### Table of basal-plane Drude plasma energy, mean nearest-neighbour distance, density and formation energy for crystals that contain ruthenium

This file holds basal-plane Drude plasma energy, mean nearest-neighbour distance, density and formation energy for 8 crystals that contain ruthenium. The values come from PBE calculations run in Quantum ESPRESSO.

| crystal | basal-plane Drude plasma energy (eV) | mean nearest-neighbour distance (Å) | density (g/cm³) | formation energy (eV/atom) |
|---|---|---|---|---|
| NbRuCN (P3m1) | 4.7 | 2.089 | 8.472 | −0.1152 |
| Al3Ru2 (I4/mmm) | 4.7 | 2.559 | 6.807 | −0.6824 |
| NiPtRu2 (P3m1) | 6.4 | 2.591 | 13.817 | 0.0296 |
| Al3RhRu2 (P-3m1) | 5.7 | 2.595 | 7.906 | −0.8096 |
| NiIrRu2 (P3m1) | 6.8 | 2.599 | 14.059 | 0.0196 |
| AlRu (CsCl type) | 7.6 | 2.601 | 7.850 | −0.6374 |
| Al3Ru (P-3m1) | 6.5 | 2.623 | 4.892 | −0.2061 |
| ScRu (CsCl type) | 7.3 | 2.779 | 7.335 | −0.5110 |

The mean nearest-neighbour distance is almost equal for Al3RhRu2 and AlRu, at 2.595 Å and 2.601 Å. The basal-plane Drude plasma energy is not: 5.7 eV for Al3RhRu2, 7.6 eV for AlRu. Sorting by mean nearest-neighbour distance roughly sorts by basal-plane Drude plasma energy too. Crystals with a larger mean nearest-neighbour distance mostly have a higher basal-plane Drude plasma energy. One exception is Al3RhRu2. It has a larger mean nearest-neighbour distance than NiPtRu2 (2.595 Å against 2.591 Å), but its basal-plane Drude plasma energy is lower (5.7 eV against 6.4 eV).